# Calculated band gap and effective electron mass of crystals of space group Amm2 that contain oxygen

The following table contains calculated values of band gap and effective electron mass for 7 crystals of space group Amm2 that contain oxygen. The calculations were carried out in VASP with PBE+U. Before these calculations, the crystal structures had been relaxed with PBEsol. No calculation is needed for the mean atomic mass, since it follows from the formula of each crystal.

```json
[
  {"crystal": "K2TaVO6", "band gap (eV)": 2.127, "mean atomic mass (u)": 40.6, "electron mass (mₑ)": 0.77},
  {"crystal": "Li12Ga4SO11", "band gap (eV)": 1.837, "mean atomic mass (u)": 20.4, "electron mass (mₑ)": 0.51},
  {"crystal": "Zn3CdO4", "band gap (eV)": 0.872, "mean atomic mass (u)": 46.6, "electron mass (mₑ)": 0.18},
  {"crystal": "Cd2SeSO8", "band gap (eV)": 2.323, "mean atomic mass (u)": 38.7, "electron mass (mₑ)": 0.42},
  {"crystal": "Zn3CdS3O", "band gap (eV)": 0.617, "mean atomic mass (u)": 52.6, "electron mass (mₑ)": 0.18},
  {"crystal": "Zn3CdS2O2", "band gap (eV)": 1.389, "mean atomic mass (u)": 50.6, "electron mass (mₑ)": 0.19},
  {"crystal": "Mg2SeSO8", "band gap (eV)": 3.639, "mean atomic mass (u)": 24.0, "electron mass (mₑ)": 0.68}
]
```

It can be seen that band gap and effective electron mass mostly rise together: the crystals with a larger band gap usually have a larger effective electron mass. The trend does not hold everywhere. Compared with K2TaVO6, Cd2SeSO8 has a larger band gap (2.323 eV against 2.127 eV), but its effective electron mass is smaller (0.42 mₑ against 0.77 mₑ).